### Distance to the site's neighbours, change in volume per atom and maximum gap near the Fermi level for a set of point defects in crystals that contain oxygen

The values of distance to the site's neighbours, change in volume per atom and maximum gap near the Fermi level in this table are calculated, not measured. They come from r2SCANh runs in the unnamed code for 17 point defects in crystals that contain oxygen.

| crystal | crystal structure | defect | mean distance to neighbours (Å) | change in volume (%) | max. gap near the Fermi level (eV) |
|---|---|---|---|---|---|
| Sc2Ge2O7 | C2/m | S-doped, cell of 33 atoms | 2.101 | 1.874 | 5.1 |
| SiO2 | I-42d | 6.25% Li | 1.827 | 2.401 | 4.6 |
| HfO2 | P4_2/nmc | Te-doped, cell of 48 atoms | 2.144 | 0.747 | 4.5 |
| Mg2VO3 | Immm | S-doped, cell of 36 atoms | 2.302 | 4.505 | 3.1 |
| Si2N2O | Cmc2_1 | W-doped, cell of 60 atoms | 1.941 | 1.602 | 2.6 |
| TaNO | C2/m | Bi-doped, cell of 48 atoms | 2.180 | 1.235 | 2.4 |
| ScTaO4 | P2/c | 12.5% Ir | 1.966 | −0.323 | 2.1 |
| GeNi2O4 | spinel | H-doped, cell of 28 atoms | 1.559 | 0.453 | 2.1 |
| LiLa2FeO6 | R-3 | Ru-doped, cell of 40 atoms | 1.927 | 1.991 | 2.0 |
| SrTiO3 | I4/mcm | Ba-doped, cell of 40 atoms | 2.329 | 6.845 | 1.8 |
| ZnAg2SiO4 | Pc | Cd-doped, cell of 32 atoms | 2.151 | 2.102 | 1.7 |
| CrIn2TeO8 | Cmmm | N-doped, cell of 24 atoms | 1.650 | 0.649 | 1.7 |
| BaTiO3 | P4mm | Ge-doped, cell of 30 atoms | 2.409 | 11.514 | 1.6 |
| Bi2SeO2 | I4/mmm | 10% Ga | 1.890 | −0.416 | 1.5 |
| Ca2SnO4 | Pbam | As-doped, cell of 28 atoms | 2.649 | 6.419 | 1.2 |
| Sr3SiO | Pnma | S-doped, cell of 40 atoms | 2.800 | 4.155 | 1.2 |
| PbO2 | Pbcn | S-doped, cell of 24 atoms | 2.488 | 4.640 | 0.3 |

In this table, the distance to the site's neighbours tends to be larger where the change in volume per atom is larger. SiO2 with 6.25% Li and Te-doped HfO2 do not fit the tendency. The change in volume per atom is 2.401 % for SiO2 with 6.25% Li and 0.747 % for Te-doped HfO2. The distance to the site's neighbours is 1.827 Å for SiO2 with 6.25% Li and 2.144 Å for Te-doped HfO2, so the distance to the site's neighbours of SiO2 with 6.25% Li is smaller.